Computed density and volume per atom of crystals of two elements

For 8 crystals of two elements we calculated the density and volume per atom with PBE in VASP, and the results are gathered in the table below. The mean atomic mass is not a result of the calculations but follows directly from the chemical formula.

```
crystal         density (g/cm³)  volume per atom (Å³)  mean atomic mass (u)
MgO (P4mm)                  3.5                  9.62                  20.2
Be4Se3 (Cm)                 3.7                 17.34                  39.0
SiGe5 (P-3m1)               4.6                 23.30                  65.2
AlSn4 (Im-3m)               5.8                 28.79                 100.4
InSe (Fd-3m)                6.4                 24.95                  96.9
PtF2 (Pn-3m)                6.7                 19.15                  77.7
Cu2Re (P4/nmm)             12.8                 13.59                 104.4
Ta4O (Im-3m)               14.5                 16.94                 148.0
```

The largest volume per atom in the table belongs to AlSn4 (28.79 Å³), and the smallest to MgO (9.62 Å³). In this table the mean atomic mass and the volume per atom show no clear relation to each other.